### Table: formation energy, effective hole mass and band gap of crystals that contain magnesium

Below are 12 crystals that contain magnesium. Their formation energy, effective hole mass and band gap come from calculations with r2SCAN, run in GPAW. The mean atomic mass follows from the formula alone. No calculation of the crystal is needed for it.

```
crystal	structure	formation energy (eV/atom)	mean atomic mass (u)	hole mass (mₑ)	band gap (eV)
Mg3ZnCd4Te5Se3	Pm	-0.830	91.4	0.39	1.4
SrMgSe2	P4/mmm	-1.748	67.5	0.38	1.6
Mg2Zn2SeS3	Pmm2	-1.273	44.3	0.78	2.8
MgCdTe2	R3m	-0.810	98.0	0.32	1.8
CaMgHN	I-4m2	-0.704	19.8	1.05	1.8
Mg2ZnCd5O8	Pm	-1.606	50.3	0.54	0.6
NaLiMg2F6	Amm2	-3.466	19.3	2.28	8.1
MgGeAsP	I2_12_12_1	-0.383	50.7	0.25	1.6
MgZn2Hg2S5	Imm2	-0.825	71.7	0.38	1.5
Mg2Cd2HgTe3Se2	C2	-0.768	101.5	0.31	1.4
Mg2CdSe2S	Cmc2_1	-1.278	58.5	0.58	2.7
MgCdHgTe3	Imm2	-0.609	120.0	0.24	1.1
```

Sorting the rows by mean atomic mass reveals a pattern. Crystals whose mean atomic mass is higher tend to have an effective hole mass that is smaller, though not in every case. Not every pair fits. Compare Mg3ZnCd4Te5Se3 (mean atomic mass 91.4 u, effective hole mass 0.39 mₑ) with MgGeAsP (mean atomic mass 50.7 u, effective hole mass 0.25 mₑ). The mean atomic mass is higher for Mg3ZnCd4Te5Se3, and yet the effective hole mass is larger. The effective hole mass is largest for NaLiMg2F6 (2.28 mₑ) and smallest for MgCdHgTe3 (0.24 mₑ).